# Films that contain magnesium and their calculated electron affinity, mean nearest-neighbour distance and ionisation energy

The table lists the electron affinity, mean nearest-neighbour distance and ionisation energy of 8 films that contain magnesium, as calculated with HSE06 in the unnamed plane-wave code.

| crystal | crystal structure | film | electron affinity (eV) | mean nearest-neighbour distance (Å) | ionisation energy (eV) |
|---|---|---|---|---|---|
| Mg2C(111) | antifluorite | 9.4 Å | 1.99 | 2.34 | 3.2 |
| MgSiO3(110) | Cmcm | 7.7 Å | 2.50 | 1.76 | 7.0 |
| MgGeO3(10-11) | R-3 | 16.4 Å | 2.70 | 1.87 | 7.0 |
| BaMg2As2(11-20) | P-3m1 | 6.7 Å | 2.89 | 2.76 | 4.2 |
| MgVO3(010) | Cmcm | 20.3 Å | 3.07 | 1.81 | 6.7 |
| Mg6Se5S(010) | C2/m | 17.2 Å | 3.44 | 2.63 | 5.5 |
| Mg2SbN3(110) | Cmc2_1 | 10.2 Å | 3.79 | 1.97 | 6.2 |
| Mg2ZnCdSe4(100) | I-42m | 5.9 Å | 4.88 | 2.39 | 6.6 |

Crystals with a higher ionisation energy tend to have a smaller mean nearest-neighbour distance. Against this trend, the mean nearest-neighbour distance of Mg6Se5S(010) (2.63 Å) is larger than that of Mg2C(111) (2.34 Å), even though the ionisation energy of Mg6Se5S(010) (5.5 eV) is higher than that of Mg2C(111) (3.2 eV). A close match in the ionisation energy is found between MgVO3(010) and Mg2ZnCdSe4(100) (6.7 eV and 6.6 eV). Their mean nearest-neighbour distances, 1.81 Å and 2.39 Å, are clearly apart. Among the crystals listed, BaMg2As2(11-20) has the largest mean nearest-neighbour distance, at 2.76 Å, and MgSiO3(110) the smallest, at 1.76 Å.